This table collects calculated maximum atomic spin moment and gap between filled and empty levels for 8 point defects in crystals that contain oxygen. The calculations were carried out in SIESTA with WC. The crystal structures had already been relaxed with r2SCAN before these calculations were done.

| crystal | crystal structure | defect | max. spin moment of an atom (μB) | gap between filled and empty levels (eV) |
|---|---|---|---|---|
| CaFe2Si4O12 | C2 | N-doped, cell of 38 atoms | 4.0 | 0.536 |
| WSnO5 | C2 | In-doped, cell of 28 atoms | 0.7 | 0.031 |
| ScTaO4 | P2_1 | 12.5% N | 0.7 | 0.482 |
| K6Si2O7 | P2_1/c | H interstitial, cell of 31 atoms | 0.4 | 0.068 |
| Ca2Nb2O7 | Fd-3m | Na-doped, cell of 44 atoms | 0.4 | 0.000 |
| Ag2SO3 | P2_1/c | Sb-doped, cell of 48 atoms | 0.1 | 0.000 |
| AgReO4 | I4_1/a | W-doped, cell of 24 atoms | 0.1 | 0.000 |
| LuVO4 | I4_1/a | Ti-doped, cell of 24 atoms | 0.1 | 0.000 |

On the whole, crystals with a larger maximum atomic spin moment also have a larger gap between filled and empty levels, although the pattern is not perfect. In-doped WSnO5 goes against this. Its maximum atomic spin moment is larger than that of the H interstitial in K6Si2O7 (0.7 μB against 0.4 μB), yet its gap between filled and empty levels is smaller (0.031 eV against 0.068 eV).